Calculated defect formation energy, maximum shift of a host atom and outward shift of the neighbours for a set of nitrogen vacancies

We report the defect formation energy, maximum shift of a host atom and outward shift of the neighbours of 13 nitrogen vacancies. All values were obtained from PET-OMAD-S calculations performed with UPET.

| crystal | crystal structure | defect | defect formation energy (eV) | max. shift of a host atom (Å) | mean outward shift of neighbours (Å) |
|---|---|---|---|---|---|
| ZrTiN2 | P4/mmm | N vacancy (next to 4 Ti and 2 Zr), cell of 31 atoms | 2.8 | 0.12 | 0.1 |
| Zr2HfCN2 | Immm | N vacancy, cell of 29 atoms | 3.7 | 0.07 | 0.1 |
| ZrN | NiAs type | N vacancy, +0.8% biaxial strain in the (0001) plane, cell of 35 atoms | -0.7 | 0.07 | 0.1 |
| In2PN | P3m1 | N vacancy, cell of 35 atoms | 0.5 | 0.62 | 0.0 |
| Zr2Hf2N3 | R3m | N vacancy (site 3 of 3), cell of 27 atoms | 3.3 | 0.04 | 0.0 |
| Hf3CN2 | P-3m1 | N vacancy, cell of 23 atoms | 3.8 | 0.03 | 0.0 |
| TiMo3CN3 | P3m1 | N vacancy (site 2 of 3), cell of 31 atoms | 3.0 | 0.04 | 0.0 |
| Ta2Nb3N5 | P-6m2 | N vacancy (site 3 of 3), cell of 39 atoms | 3.7 | 0.02 | 0.0 |
| Ta6CN2 | P312 | N vacancy (site 2 of 2), cell of 26 atoms | 3.9 | 0.04 | 0.0 |
| W3Mo5N8 | Cm | N vacancy (site 3 of 6), cell of 31 atoms | 2.2 | 0.11 | 0.0 |
| WMoN2 | P3m1 | N vacancy (site 2 of 4), cell of 31 atoms | 1.6 | 0.06 | 0.0 |
| Ti2TaWN2 | P4mm | N vacancy (next to 4 Ta, 1 Ti and 1 W), cell of 23 atoms | 2.5 | 0.35 | -0.1 |
| AlGaAsN | P3m1 | N vacancy, cell of 35 atoms | 1.7 | 0.71 | -0.1 |

Among the crystals considered, the N vacancy in AlGaAsN has the largest maximum shift of a host atom (0.71 Å), while the N vacancy in Ta2Nb3N5 has the smallest (0.02 Å). Crystals with a larger maximum shift of a host atom tend to have a lower defect formation energy. One departure from the trend concerns the N vacancy in ZrTiN2 and the N vacancy in WMoN2: the maximum shift of a host atom of the N vacancy in ZrTiN2 is larger (0.12 Å versus 0.06 Å), yet its defect formation energy (2.8 eV) is higher than that of the N vacancy in WMoN2 (1.6 eV). Another deviation is found for the N vacancy in Ti2TaWN2 relative to the N vacancy in ZrN. Despite a larger maximum shift of a host atom (0.35 Å versus 0.07 Å), the N vacancy in Ti2TaWN2 has a defect formation energy of 2.5 eV, which is higher than the -0.7 eV obtained for the N vacancy in ZrN. Each defect is taken to be neutral, and its energy is defined relative to the pure elements with which atoms are exchanged.